## Maximum atomic spin moment and maximum shift of a host atom of point defects in crystals that contain tellurium

The table below gives the maximum atomic spin moment and maximum shift of a host atom of 9 point defects in crystals that contain tellurium. I calculated all values with r2SCAN+rVV10 in the unnamed plane-wave code.

| crystal | crystal structure | defect | max. spin moment of an atom (μB) | max. shift of a host atom (Å) |
|---|---|---|---|---|
| W3MoTe4Se4 | Pm | Te vacancy (site 2 of 4), cell of 23 atoms | 0.00 | 0.100 |
| Tl2HgSiTe4 | I-42m | H interstitial, cell of 33 atoms | 0.16 | 0.883 |
| MoTe2 | R3m | Mo vacancy, cell of 35 atoms | 0.38 | 0.298 |
| Mo2TeS3 | P3m1 | Mo-on-Te antisite, cell of 24 atoms | 1.63 | 0.062 |
| W2Mo2TeSe7 | Cm | Mo-on-Se antisite (site 1 of 7), cell of 24 atoms | 1.70 | 0.180 |
| V2Mo2Te7Se | P3m1 | Te vacancy (site 6 of 7), cell of 35 atoms | 1.86 | 1.696 |
| MgMnTeO6 | P312 | O vacancy, cell of 26 atoms | 2.79 | 0.246 |
| CoMoTeO6 | – | Co vacancy, sheet, cell of 35 atoms | 2.95 | 0.295 |
| FeTe | P4/nmm | Fe-on-Te antisite, cell of 32 atoms | 3.24 | 0.253 |

At 3.24 μB, the maximum atomic spin moment of the Fe-on-Te antisite in FeTe is the largest in the set. The smallest maximum atomic spin moment belongs to the Te vacancy in W3MoTe4Se4, with 0.00 μB. I find no clear connection between the maximum shift of a host atom and the maximum atomic spin moment of these crystals. The Mo vacancy in MoTe2 and the Co vacancy in CoMoTeO6 are almost alike in maximum shift of a host atom, at 0.298 Å and 0.295 Å, while their maximum atomic spin moment differs clearly, being 0.38 μB for the Mo vacancy in MoTe2 and 2.95 μB for the Co vacancy in CoMoTeO6.